Results for crystals of space group Fd-3m: maximum atomic spin moment and mean nearest-neighbour distance

Scope: 9 crystals of space group Fd-3m. Quantities: maximum atomic spin moment and mean nearest-neighbour distance. All were calculated with PBE in VASP 6.6.1.

| crystal | max. spin moment of an atom (μB) | mean nearest-neighbour distance (Å) |
|---|---|---|
| Fe3N4 | 1.560 | 1.8288 |
| CuO2 | 0.316 | 1.9457 |
| Cu3O4 | 0.516 | 1.9616 |
| CsCr2O6 | 0.573 | 1.9775 |
| LiNiO2 | 0.771 | 2.0115 |
| FeNiO2 | 3.399 | 2.1338 |
| KFe2S6 | 1.757 | 2.3736 |
| Co | 1.812 | 2.4319 |
| Fe | 2.892 | 2.4708 |

The maximum atomic spin moment ranges from 0.316 μB for CuO2 to 3.399 μB for FeNiO2. The trend is positive. Crystals whose maximum atomic spin moment is larger usually show a larger mean nearest-neighbour distance. The trend fails for Fe3N4 and Cu3O4. Of the two, Fe3N4 has the larger maximum atomic spin moment, at 1.560 μB against 0.516 μB. Yet its mean nearest-neighbour distance of 1.8288 Å is smaller than the 1.9616 Å of Cu3O4. The 4 crystals that contain iron have a mean maximum atomic spin moment of 2.402 μB. The others average 0.798 μB.